## Computed energy above the bulk, mean nearest-neighbour distance and maximum atomic spin moment of selected sheets that contain manganese

Listed are 15 sheets that contain manganese together with their energy above the bulk, mean nearest-neighbour distance and maximum atomic spin moment. The values were calculated in VASP with rev-vdW-DF2.

\begin{tabular}{lrrrr}
\hline
crystal & form & energy above the bulk (J/m²) & mean nearest-neighbour distance (Å) & max. spin moment of an atom (μB) \\
\hline
MnBi2Te4 & single layer & 0.330 & 2.99 & 4.2 \\
MnBi2P2I2 & single layer & 0.273 & 2.89 & 4.1 \\
MnBi2Te2Se2 & single layer & 0.338 & 2.88 & 4.2 \\
TiMnI6 & 2 layers & 0.250 & 2.77 & 4.2 \\
MnCdCl4 & single layer & 0.200 & 2.56 & 4.4 \\
MnInPCl & single layer & 0.391 & 2.54 & 2.7 \\
TiMnSe3 & 2 layers & 0.409 & 2.54 & 3.9 \\
MnCl2 & 2 layers & 0.213 & 2.53 & 4.4 \\
MnFeCl4 & single layer & 0.218 & 2.48 & 4.4 \\
TiMnS2Br2 & 2 layers & 0.286 & 2.46 & 3.6 \\
Mn2TeSe & 3 layers & 0.424 & 2.42 & 1.6 \\
MnFeSe2 & 2 layers & 0.423 & 2.36 & 1.5 \\
MnGeCl6 & single layer & 0.198 & 2.35 & 4.4 \\
MnGa2S4 & 2 layers & 0.403 & 2.32 & 3.9 \\
MnPS3 & single layer & 0.287 & 2.16 & 4.3 \\
\hline
\end{tabular}

In general, a larger maximum atomic spin moment goes together with a lower energy above the bulk in this set, although the relation is not strict. An exception is MnBi2Te2Se2 compared with TiMnS2Br2: its maximum atomic spin moment is larger, 4.2 μB against 3.6 μB, yet its energy above the bulk, 0.338 J/m², is higher than the 0.286 J/m² of TiMnS2Br2. Separating the 4 crystals that contain selenium from the others gives mean maximum atomic spin moment values of 2.8 μB and 4.1 μB respectively.